## Change in volume per atom and distance to the site's neighbours across point defects in crystals that contain tin

We look at 8 point defects in crystals that contain tin. Their change in volume per atom and distance to the site's neighbours were calculated with GFN1-xTB. The code was tblite.

```
crystal   crystal structure                      defect  change in volume (%)  mean distance to neighbours (Å)
SiGe5Sn2                I-4   P-doped, cell of 32 atoms                -0.076                           2.4538
Si2Ge7Sn                R3m   B-doped, cell of 30 atoms                -3.270                           2.2318
Si3Ge4Sn              P-43m   B-doped, cell of 32 atoms                -2.550                           2.2034
Si7Sn3                  R3m  Bi-doped, cell of 40 atoms                 0.223                           2.6747
SiGe4Sn                P3m1  As-doped, cell of 36 atoms                 0.116                           2.5467
Ge3Sn                 P-4m2                    8.33% Al                -0.002                           2.4653
Si2Sn                  P3m1                    4.17% Al                -4.280                           2.5297
Si2Ge3Sn             Pmn2_1                    8.33% Sb                 0.650                           2.6520
```

The distance to the site's neighbours ranges from 2.2034 Å for B-doped Si3Ge4Sn to 2.6747 Å for Bi-doped Si7Sn3. There is a tendency here. A larger distance to the site's neighbours mostly means a larger change in volume per atom. The tendency does not hold for Si2Sn with 4.17% Al and P-doped SiGe5Sn2. The distance to the site's neighbours is 2.5297 Å for Si2Sn with 4.17% Al and 2.4538 Å for P-doped SiGe5Sn2. The change in volume per atom is -4.280 % for Si2Sn with 4.17% Al and -0.076 % for P-doped SiGe5Sn2, so smaller for Si2Sn with 4.17% Al. As-doped SiGe4Sn and Si2Sn with 4.17% Al have nearly the same distance to the site's neighbours: 2.5467 Å and 2.5297 Å. Their change in volume per atom differs clearly: 0.116 % against -4.280 %.